**Computed values for point defects in crystals that contain scandium: outward shift of the neighbours, maximum shift of a host atom and gap between filled and empty levels**

Each row of the table is one of 16 point defects in crystals that contain scandium. The outward shift of the neighbours, maximum shift of a host atom and gap between filled and empty levels are given for each. The calculations used PBEsol and were run in VASP.

| crystal | crystal structure | defect | mean outward shift of neighbours (Å) | max. shift of a host atom (Å) | gap between filled and empty levels (eV) |
|---|---|---|---|---|---|
| YScNb2O8 | P2 | Nb vacancy (4-fold site), cell of 23 atoms | 0.427 | 0.59 | 0.00 |
| YScO3 | R3c | Y vacancy, cell of 29 atoms | 0.327 | 0.39 | 0.00 |
| ScGaO3 | R32 | Ga vacancy, cell of 39 atoms | 0.227 | 0.28 | 0.00 |
| ScAl2Ga3N6 | Cm | Al vacancy (site 1 of 2), cell of 35 atoms | 0.230 | 0.25 | 0.25 |
| ScAlIn2O6 | R3 | In vacancy (site 2 of 2), cell of 39 atoms | 0.175 | 0.21 | 0.00 |
| ScAl2InO6 | R3 | In-on-Al antisite (site 2 of 2), cell of 40 atoms | 0.161 | 0.21 | 3.40 |
| ScAl5N6 | Cm | N vacancy (site 1 of 6), cell of 35 atoms | −0.031 | 0.15 | 0.00 |
| Y2ScAlN4 | P2/m | N vacancy (next to 1 Al, 2 Sc and 3 Y), cell of 31 atoms | 0.065 | 0.15 | 0.00 |
| Sc2AlGaN4 | P3m1 | N vacancy (next to 4 Sc), cell of 31 atoms | 0.024 | 0.12 | 0.00 |
| Y2Sc2AlN5 | R-3m | N vacancy (next to 6 Sc), cell of 29 atoms | 0.107 | 0.11 | 0.00 |
| Sc5Al2N7 | C2/m | N vacancy (site 2 of 4), cell of 41 atoms | 0.074 | 0.11 | 0.00 |
| Y2Sc2InN5 | Cm | In-on-Sc antisite (site 1 of 2), cell of 30 atoms | 0.071 | 0.09 | 1.14 |
| ScAl3N4 | Pm-3m | Sc-on-Al antisite, cell of 32 atoms | 0.081 | 0.09 | 1.33 |
| Y2Sc3N5 | R-3m | Sc-on-Y antisite, cell of 30 atoms | −0.067 | 0.07 | 0.00 |
| ScInO3 | R32 | In-on-Sc antisite, cell of 40 atoms | 0.050 | 0.07 | 2.69 |
| ScAuSn | half-Heusler | Sn-on-Sc antisite, cell of 24 atoms | 0.041 | 0.04 | 0.00 |

Which crystal has the largest outward shift of the neighbours? It is the Nb vacancy in YScNb2O8, at 0.427 Å. The smallest belongs to the Sc-on-Y antisite in Y2Sc3N5, at −0.067 Å. Now compare outward shift of the neighbours and maximum shift of a host atom. Crystals with a larger outward shift of the neighbours mostly have a larger maximum shift of a host atom as well. This is a tendency, not a strict rule.

Here is a case that breaks the rule. The In-on-Sc antisite in Y2Sc2InN5 has an outward shift of the neighbours of 0.071 Å, the N vacancy in ScAl5N6 one of −0.031 Å. So the outward shift of the neighbours is larger for the In-on-Sc antisite in Y2Sc2InN5. Its maximum shift of a host atom is 0.09 Å, though, and that is smaller than 0.15 Å for the N vacancy in ScAl5N6. A further case is the Sc-on-Al antisite in ScAl3N4 versus the N vacancy in Sc2AlGaN4. The Sc-on-Al antisite in ScAl3N4 has the larger outward shift of the neighbours, 0.081 Å compared with 0.024 Å. Even so, its maximum shift of a host atom is smaller. It comes to 0.09 Å, while the N vacancy in Sc2AlGaN4 has 0.12 Å.